Results for point defects in crystals that contain oxygen (change in volume per atom, substitution energy and maximum atomic spin moment)

What follows are calculated change in volume per atom, substitution energy and maximum atomic spin moment for 9 point defects in crystals that contain oxygen. I did the calculations in Quantum ESPRESSO at the PBEsol level.

```json
[
  {"crystal": "Li2SiO3", "crystal structure": "Cmc2_1", "defect": "Al-doped, cell of 36 atoms", "change in volume (%)": 1.031, "substitution energy (eV)": 2.837, "max. spin moment of an atom (μB)": 0.227},
  {"crystal": "Y2Si2O7", "crystal structure": "P2_1/m", "defect": "Al-doped, cell of 44 atoms", "change in volume (%)": 0.572, "substitution energy (eV)": 3.027, "max. spin moment of an atom (μB)": 0.104},
  {"crystal": "La3YO6", "crystal structure": "P3m1", "defect": "N-doped, cell of 30 atoms", "change in volume (%)": 0.620, "substitution energy (eV)": 5.481, "max. spin moment of an atom (μB)": 0.579},
  {"crystal": "Na3ClO", "crystal structure": "Pm-3m", "defect": "S-doped, cell of 40 atoms", "change in volume (%)": -0.166, "substitution energy (eV)": 2.519, "max. spin moment of an atom (μB)": 0.191},
  {"crystal": "ScAlO3", "crystal structure": "R32", "defect": "Pb-doped, cell of 40 atoms", "change in volume (%)": 3.661, "substitution energy (eV)": 6.519, "max. spin moment of an atom (μB)": 0.143},
  {"crystal": "ZnO", "crystal structure": "P4_2/mnm", "defect": "N-doped, cell of 32 atoms", "change in volume (%)": -0.188, "substitution energy (eV)": 4.434, "max. spin moment of an atom (μB)": 0.286},
  {"crystal": "VMnCuO4", "crystal structure": "Cmcm", "defect": "Sn-doped, cell of 28 atoms", "change in volume (%)": 1.209, "substitution energy (eV)": 3.898, "max. spin moment of an atom (μB)": 3.602},
  {"crystal": "AlGa2InO6", "crystal structure": "R3", "defect": "Pb-doped, cell of 40 atoms", "change in volume (%)": 1.235, "substitution energy (eV)": 2.704, "max. spin moment of an atom (μB)": 0.139},
  {"crystal": "ScGa2InO6", "crystal structure": "R3", "defect": "Hg-doped, cell of 40 atoms", "change in volume (%)": 0.766, "substitution energy (eV)": 4.716, "max. spin moment of an atom (μB)": 0.153}
]
```

Of all the crystals here, Sn-doped VMnCuO4 has the largest maximum atomic spin moment, 3.602 μB, and Al-doped Y2Si2O7 the smallest maximum atomic spin moment, 0.104 μB. There is no pattern I can make out linking substitution energy to maximum atomic spin moment for these crystals.

I treated the defects as neutral and took the pure elements as the source and sink of exchanged atoms.